### Densities of states near the Fermi level of crystals of three elements

We calculated the densities of states near the Fermi level of 9 crystals of three elements with r2SCAN+D3(BJ)-ATM, running the calculations in the unnamed plane-wave code. The table gathers the results. Before these calculations, the crystal structures had been relaxed with a different method, PBEsol. The mean atomic mass is listed for convenience. It is taken from the formula, not from the calculations.

| crystal | structure | mean atomic mass (u) | DOS within 0.2 eV of the Fermi level (states/eV per atom) |
|---|---|---|---|
| Nb4VN5 | I4/mmm | 49.26 | 0.5 |
| LuPt2Si2 | I4/mmm | 124.26 | 0.5 |
| Sc3RuC4 | Immm | 35.50 | 0.3 |
| Zr3CN | R3m | 59.94 | 0.6 |
| YPt2Si2 | I4/mmm | 107.05 | 0.5 |
| NaLiGa8 | C2/m | 58.77 | 0.2 |
| GaInSb2 | Cm | 107.02 | 0.4 |
| ErPt2Si2 | I4/mmm | 122.72 | 0.9 |
| Si4GeC3 | Pm | 27.63 | 0.1 |

The highest density of states near the Fermi level belongs to ErPt2Si2 (0.9 states/eV per atom), the lowest to Si4GeC3 (0.1 states/eV per atom). As a rough rule, crystals with a higher density of states near the Fermi level also tend to have a higher mean atomic mass. Not every pair follows this rule. Nb4VN5 has a higher density of states near the Fermi level than GaInSb2 (0.5 states/eV per atom against 0.4 states/eV per atom), yet its mean atomic mass is lower: 49.26 u against 107.02 u. We can also point to Zr3CN and LuPt2Si2 as an exception. The values of density of states near the Fermi level are 0.6 states/eV per atom and 0.5 states/eV per atom, so Zr3CN has the higher density of states near the Fermi level. Its mean atomic mass, though, is lower than that of LuPt2Si2, with 59.94 u against 124.26 u. Group the crystals by whether they contain platinum. The 3 that do have a mean density of states near the Fermi level of 0.6 states/eV per atom, the others one of 0.3 states/eV per atom.